### Volume per atom and band gap, crystals that contain sodium

Entries: 6 crystals that contain sodium. For each, volume per atom and band gap as calculated with rVV10 (Quantum ESPRESSO).

| crystal | volume per atom (Å³) | band gap (eV) |
|---|---|---|
| Na3Hg (Fm-3m) | 28.111 | 0.0 |
| Na2O (Pn-3m) | 21.215 | 0.5 |
| NaNbS2 (P6_3/mmc) | 18.228 | 0.6 |
| NaInO (P4/mmm) | 17.383 | 0.0 |
| NaYF4 (R-3m) | 14.014 | 6.4 |
| Na2PtH6 (Fm-3m) | 10.651 | 3.4 |

Of all entries, Na3Hg has the largest volume per atom and Na2PtH6 the smallest (28.111 Å³ and 10.651 Å³). Crystals with a larger band gap mostly have a smaller volume per atom. Counterexample: band gap of Na2O is larger than that of NaInO (0.5 eV, 0.0 eV), yet the volume per atom of Na2O is larger (21.215 Å³, 17.383 Å³).